### Table of crystals that contain sulfur with their computed effective electron mass, effective hole mass and minimum direct gap

What you see in the table are the effective electron mass, effective hole mass and minimum direct gap of 8 crystals that contain sulfur, calculated with PBE+D3(BJ) using Quantum ESPRESSO. These calculations use structures that were relaxed with a different method, PBEsol. Unlike the other columns, the mean atomic mass is fixed by the formula alone.

```
crystal     structure  mean atomic mass (u)  electron mass (mₑ)  hole mass (mₑ)  minimum direct gap (eV)
Na6S5O           P31m                    26                0.35           2.231                    1.286
SiSnS4            I-4                    46                0.44           0.792                    2.238
Zn8Se3S5         P3m1                    58                0.15           0.369                    1.580
Zn3CdSeS3        P3m1                    60                0.15           0.347                    1.401
SiPbS4            I-4                    61                0.60           0.637                    1.007
MgCd3Se2S2       P3m1                    73                0.12           0.316                    0.947
CuAg3S2          Ibam                    75                0.24           1.044                    1.355
Cs2HgS2          Pbam                   106                0.58           3.002                    2.373
```

In general, a larger effective electron mass comes with a larger effective hole mass in this table, with some exceptions. One pair that breaks the pattern is SiPbS4 and Na6S5O. The effective electron mass of SiPbS4 is 0.60 mₑ and that of Na6S5O is 0.35 mₑ, yet the effective hole mass of SiPbS4, 0.637 mₑ, is smaller than the 2.231 mₑ of Na6S5O. The 3 crystals that contain selenium have a mean effective hole mass of 0.344 mₑ. For the rest, the mean is 1.541 mₑ.